For 17 films with (110) faces that contain nitrogen, the table lists band gap, electron affinity and ionisation energy. These are calculated values, obtained with PBE in Quantum ESPRESSO.

| crystal | crystal structure | film | band gap (eV) | electron affinity (eV) | ionisation energy (eV) |
|---|---|---|---|---|---|
| YN(110) | rock salt | 3.5 Å | 0.812 | 1.893 | 2.7 |
| LiZnN(110) | half-Heusler | 7.0 Å | 0.491 | 2.381 | 2.9 |
| ScBN2(110) | C2/m | 7.8 Å | 1.870 | 2.461 | 4.3 |
| Al2B5N7(110) | – | 9 Å, Al at the surface | 0.186 | 2.601 | 2.8 |
| Sc4InN5(110) | I4/mmm | 4.6 Å | 1.007 | 2.720 | 3.7 |
| Sc2AlN3(110) | I4/mmm | 8.8 Å | 0.782 | 2.835 | 3.6 |
| MgSiN2(110) | I-42d | 8.2 Å | 2.462 | 2.839 | 5.3 |
| Sc4AlN5(110) | I4/mmm | 8.9 Å | 0.460 | 3.125 | 3.6 |
| Al3PN2(110) | Cmc2_1 | 15.1 Å | 2.363 | 3.303 | 5.7 |
| Si2N2O(110) | Cmc2_1 | 4.7 Å | 3.327 | 3.438 | 6.8 |
| YSc2In2N5(110) | I4mm | 7.0 Å | 0.380 | 3.458 | 3.8 |
| AlN(110) | rock salt | 10.1 Å | 1.030 | 3.532 | 4.6 |
| Al2Ga2PN3(110) | Fmm2 | 4.8 Å | 1.015 | 3.651 | 4.7 |
| Al2Ga3N5(110) | – | 8 Å, Al at the surface | 1.432 | 3.885 | 5.3 |
| B3P2N(110) | – | 10 Å, N at the surface | 0.737 | 4.181 | 4.9 |
| LiNO2(110) | Imm2 | 13.9 Å | 2.030 | 4.219 | 6.2 |
| GaN(110) | – | 8 Å, Ga at the surface | 1.431 | 4.301 | 5.7 |

Of all the crystals here, GaN(110) has the largest electron affinity (4.301 eV) and YN(110) the smallest (1.893 eV). If you compare two crystals, the one with the larger electron affinity usually has the higher ionisation energy as well. Take B3P2N(110) and Si2N2O(110), which do not fit: the electron affinity of B3P2N(110) is larger (4.181 eV, against 3.438 eV for Si2N2O(110)), whilst its ionisation energy is lower (4.9 eV, against 6.8 eV). Likewise, YSc2In2N5(110) has an electron affinity of 3.458 eV and MgSiN2(110) one of 2.839 eV, so the electron affinity of YSc2In2N5(110) is larger. Even so, the ionisation energy of YSc2In2N5(110) (3.8 eV) is lower than that of MgSiN2(110) (5.3 eV).